**Crystals that contain manganese: net spin moments per atom**

Calculation setup: TPSS, code Quantum ESPRESSO. The table gives net spin moments per atom for 10 crystals that contain manganese. Structures were not relaxed at this level but taken from a PBE relaxation. The average atomic mass column is taken from the chemical formula, not computed.

\begin{tabular}{lrrr}
\hline
crystal & structure & mean atomic mass (u) & net moment per atom (μB) \\
\hline
MnCo2Ni & Pmma & 58 & 1.69 \\
MnFe2Ni7Pd2 & Pmm2 & 66 & 1.25 \\
MnCdO2 & Cm & 50 & 1.23 \\
MnCd2Rh & Heusler & 96 & 1.01 \\
MnZn2Cd3O6 & Cm & 52 & 0.40 \\
Sr2HfMnO6 & P4/mmm & 50 & 0.31 \\
LiMnO2 & Pmmn & 23 & 0.00 \\
MnCoSO & Cm & 40 & 0.00 \\
CsMnI3 & P6\_3/mmc & 114 & 0.00 \\
KMnI3 & P6\_3/mmc & 95 & 0.00 \\
\hline
\end{tabular}

Knowing the net spin moment per atom of a crystal here tells you little about its mean atomic mass.

These results don't establish that all the crystals can be made. A few exist only on paper.